### Table of point defects in crystals that contain aluminium with their computed outward shift of the neighbours and defect formation energy

Each row is one of 10 point defects in crystals that contain aluminium, and the columns give the outward shift of the neighbours and defect formation energy. The numbers are calculated, using PBEsol as implemented in VASP.

```
crystal      crystal structure                                             defect  mean outward shift of neighbours (Å)  defect formation energy (eV)
AlIn3O6                     R3  Al-on-In antisite (site 1 of 3), cell of 40 atoms                                -0.170                          -2.8
AlGaInP3                  P3m1  Al-on-Ga antisite (site 1 of 2), cell of 36 atoms                                 0.005                          -0.4
Sc2Ta2Al3               P6/mmm                Ta-on-Sc antisite, cell of 28 atoms                                -0.033                           0.5
Hf2Al3                    Fdd2        Al vacancy (11-fold site), cell of 29 atoms                                -0.045                           1.8
AlInPt            half-Heusler                       Pt vacancy, cell of 23 atoms                                -0.056                           2.2
TiAl3                     C2/m                       Ti vacancy, cell of 23 atoms                                -0.003                           2.2
AlGa2InAsP3                 Pm                       As vacancy, cell of 31 atoms                                -0.269                           2.6
Al6GaSb7                 I-4m2         Sb vacancy (site 1 of 4), cell of 27 atoms                                -0.253                           2.6
AlGa4Sb3As2                R3m         Ga vacancy (site 1 of 4), cell of 29 atoms                                -0.227                           2.7
AlInO3                      Cm  In-on-Al antisite (6-fold site), cell of 30 atoms                                 0.177                           3.7
```

If you look for a relation between the outward shift of the neighbours and the defect formation energy here, you won't find a clear one.

These defect energies are for neutral defects, with atoms exchanged with the pure elements.